Below you'll find minimum direct gap and electron affinity of 8 films with (110) faces, as calculated with LDA in PySCF. The crystal structures had been relaxed with r2SCAN before these calculations.

| crystal | crystal structure | film | minimum direct gap (eV) | electron affinity (eV) |
|---|---|---|---|---|
| GeO2(110) | I-42d | 5.4 Å | 2.39 | 5.769 |
| CdSe(110) | zinc blende | 11.0 Å | 1.10 | 4.734 |
| Cd3SeS2(110) | Cmc2_1 | 12.6 Å | 1.35 | 4.699 |
| Pb7SeS6(110) | C2/m | 8.3 Å | 1.11 | 3.941 |
| TlI(110) | CsCl type | 8.9 Å | 1.73 | 4.145 |
| HfSnS4(110) | Imma | 7.7 Å | 0.78 | 5.655 |
| HgSe(110) | zinc blende | 4.3 Å | 1.19 | 4.304 |
| SrH2(110) | fluorite | 8.3 Å | 1.30 | 2.284 |

- The largest minimum direct gap in the table belongs to GeO2(110) at 2.39 eV, and the smallest to HfSnS4(110) at 0.78 eV.
- No clear trend links electron affinity to minimum direct gap in this set.
- Mean minimum direct gap: 1.08 eV for the 3 crystals that contain sulfur, 1.54 eV for all the others.